Computed values of lattice parameter a and formation energy in crystals of space group Pm-3n

The workflow computed lattice parameter a and formation energy for 10 crystals of space group Pm-3n. It used PET-OMAD-S as the method and UPET as the program. The results are collected in the following table.

```
crystal   a (Å)  formation energy (eV/atom)
Nb3Ge    5.1073                     -0.3376
Nb3Pt    5.1320                     -0.4325
Nb3Ga    5.1221                     -0.2048
PtMo3    4.9553                     -0.1191
V3Al     4.7516                     -0.1231
Ga3Pt    4.9820                     -0.3377
Ta3Ge    5.1130                     -0.2178
V3Ge     4.7025                     -0.3820
Nb3Sn    5.2584                     -0.2154
Nb3Pb    5.3100                      0.0789
```

Knowing the lattice parameter a of a crystal in this table says little about its formation energy. Going down the group in the series V3Ge 4.7025 Å, Nb3Ge 5.1073 Å, Ta3Ge 5.1130 Å, the lattice parameter a increases at every step. Of the crystals in the table, 5 contain niobium. Their mean lattice parameter a is 5.1860 Å. For the rest the mean is 4.9009 Å.